**Computed minimum optical phonon frequency, mean nearest-neighbour distance, maximum zone-centre phonon frequency without LO shift and density across crystals that contain oxygen**

Here we collect 11 crystals that contain oxygen and their minimum optical phonon frequency, mean nearest-neighbour distance, maximum zone-centre phonon frequency without LO shift and density. Every value was calculated with PET-OMAD-S+D3(BJ), using UPET 0.3.1.

```
crystal,structure,min. optical phonon at Γ (cm⁻¹),mean nearest-neighbour distance (Å),"max. phonon at Γ, no LO shift (cm⁻¹)",density (g/cm³)
WSiO5,I4mm,-194,1.71,1094.0,4.730
GeO2,P3_221,118,1.75,894.7,4.429
Al2O3,C2/m,194,1.78,825.0,3.649
WSnO5,I4mm,-158,1.85,1022.7,4.938
HfWO5,I4mm,-175,1.86,1030.5,5.520
Zn3CdO4,P3m1,42,1.97,583.6,6.167
SrNiO3,P6_3mc,69,2.01,678.6,5.636
GaBiTeO6,P312,103,2.02,681.6,7.190
KLaMgMoO6,F-43m,-171,2.09,841.0,5.427
BaSn2PbO6,Amm2,-35,2.15,704.6,8.264
LaYO3,P3m1,145,2.31,465.0,6.303
```

On the whole, the mean nearest-neighbour distance and the density go up together: a larger mean nearest-neighbour distance tends to come with a higher density. KLaMgMoO6 and Zn3CdO4 do not follow this. The mean nearest-neighbour distance of KLaMgMoO6 is larger (2.09 Å versus 1.97 Å), but its density of 5.427 g/cm³ is lower than the 6.167 g/cm³ of Zn3CdO4. The same happens with Al2O3 and WSiO5. Of the two, Al2O3 has the larger mean nearest-neighbour distance (1.78 Å vs. 1.71 Å), while its density (3.649 g/cm³) is lower than that of WSiO5 (4.730 g/cm³). The mean nearest-neighbour distance ranges from 1.71 Å for WSiO5 up to 2.31 Å for LaYO3.

The table lists imaginary phonon frequencies as negative values. Any of those means this form of the structure is not stable.